Below are 6 tin-doped crystals with their substitution energy, maximum gap near the Fermi level and maximum atomic spin moment. The values come from r2SCAN calculations in GPAW.

| crystal | crystal structure | defect | substitution energy (eV) | max. gap near the Fermi level (eV) | max. spin moment of an atom (μB) |
|---|---|---|---|---|---|
| NbPO5 | P4/nmm | Sn-doped, cell of 28 atoms | 6.85 | 3.48 | 0.44 |
| LuAl2BiO6 | R3 | Sn-doped, cell of 40 atoms | 0.34 | 1.38 | 0.30 |
| Na3BiO4 | P2/c | Sn-doped, cell of 32 atoms | −0.85 | 1.84 | 0.30 |
| Na4HgP2 | R-3m | Sn-doped, cell of 28 atoms | 1.68 | 0.49 | 0.18 |
| NaH | rock salt | Sn-doped, cell of 32 atoms | 3.68 | 2.00 | 0.16 |
| CdSb2O6 | P-31m | Sn-doped, cell of 27 atoms | 1.85 | 2.28 | 0.07 |

Sn-doped NbPO5 has the largest maximum gap near the Fermi level in the table (3.48 eV) and Sn-doped Na4HgP2 the smallest (0.49 eV). Where the maximum gap near the Fermi level is larger, the substitution energy is mostly higher too. The tendency does not hold for Sn-doped Na3BiO4 and Sn-doped Na4HgP2. Although Sn-doped Na3BiO4 has the larger maximum gap near the Fermi level of the two (1.84 eV, 0.49 eV), its substitution energy of −0.85 eV is lower than the 1.68 eV of Sn-doped Na4HgP2. Splitting the table, the 3 crystals that contain sodium average 1.44 eV in maximum gap near the Fermi level, while the others average 2.38 eV. The defects carry no charge, and the atoms added or removed are exchanged with the pure elements.